Crystals of space group Cm that contain tellurium compared by band gap, formation energy and effective hole mass

Tabulated are calculated band gap, formation energy and effective hole mass (PBEsol, VASP) for 12 crystals of space group Cm that contain tellurium.

```
crystal	band gap (eV)	formation energy (eV/atom)	hole mass (mₑ)
ScSbTe2Se	0.303	-0.717	0.24
Zn2CdHgTe4	0.390	-0.322	0.09
CdHgSn2Te4	0.415	-0.197	0.25
Ge5Te3S2	0.417	-0.146	0.07
CdPb3Te2Se2	0.471	-0.416	0.16
Cd6Te4SeS	0.510	-0.430	0.16
ZnCd2Te3	0.721	-0.375	0.16
Mg2ZnCd3Te2Se4	0.781	-0.712	0.28
Mg3ZnCd2Te6	1.301	-0.597	0.25
Mg2ZnCdTe4	1.379	-0.590	0.35
Mg3ZnTe4	1.630	-0.701	0.41
Mg4Te3Se	1.990	-0.908	0.50
```

Where the effective hole mass is larger, the band gap is usually larger too. Counter to this, the band gap of CdHgSn2Te4 (0.415 eV) is smaller than that of ZnCd2Te3 (0.721 eV), although CdHgSn2Te4 has the larger effective hole mass (0.25 mₑ against 0.16 mₑ). A further exception is ScSbTe2Se: its effective hole mass is larger than that of Ge5Te3S2 (0.24 mₑ vs. 0.07 mₑ), yet its band gap is smaller (0.303 eV vs. 0.417 eV). Among these crystals, Mg4Te3Se shows the largest effective hole mass and Ge5Te3S2 the smallest, with 0.50 mₑ and 0.07 mₑ. A mean effective hole mass of 0.36 mₑ holds for the 5 crystals that contain magnesium, compared with 0.16 mₑ for the others.